A table of formation energy, band gap and volume per atom for crystals that contain oxygen

For 19 crystals that contain oxygen we calculated the formation energy, band gap and volume per atom with r2SCAN+D3(BJ), using the unnamed code, and the results are collected in the table below.

| crystal | formation energy (eV/atom) | band gap (eV) | volume per atom (Å³) |
|---|---|---|---|
| Zr3WO8 (P-4m2) | -3.185 | 0.0 | 10.791 |
| GaCuO2 (I4mm) | -0.931 | 0.0 | 12.635 |
| MgBiSbO6 (P4_2nm) | -1.716 | 0.8 | 11.844 |
| Sc2ReO5 (P4/n) | -2.925 | 1.0 | 10.913 |
| MgZnCdO3 (Cm) | -1.872 | 1.1 | 13.032 |
| AlInSO2 (P1) | -1.968 | 1.9 | 16.159 |
| HfWO5 (I4mm) | -2.724 | 2.0 | 19.111 |
| BaBiAsO6 (P312) | -1.716 | 2.3 | 15.339 |
| H5C5N3O (P-1) | -0.198 | 2.5 | 9.277 |
| AgCNO (Cm) | -0.269 | 2.6 | 13.842 |
| BaZnSO (Cmcm) | -2.115 | 2.7 | 19.201 |
| Sr2CaMoO6 (I4/m) | -2.965 | 2.7 | 13.612 |
| MgCdH4O4 (C2/m) | -1.526 | 3.1 | 8.794 |
| H16C11O2 (P-1) | -0.196 | 3.1 | 7.970 |
| YGa3O6 (R3) | -2.510 | 3.8 | 10.538 |
| Zr3HfO8 (Pm-3m) | -3.748 | 3.9 | 10.854 |
| Sc2O3 (C2/m) | -3.833 | 4.4 | 11.909 |
| NaNbO3 (R-3) | -2.757 | 4.6 | 12.591 |
| LiHO (P4/nmm) | -1.673 | 5.0 | 8.335 |

At one end of the range sits H16C11O2, whose formation energy is -0.196 eV/atom, and at the other end sits Sc2O3, with -3.833 eV/atom. No consistent trend links the formation energy to the volume per atom in these data.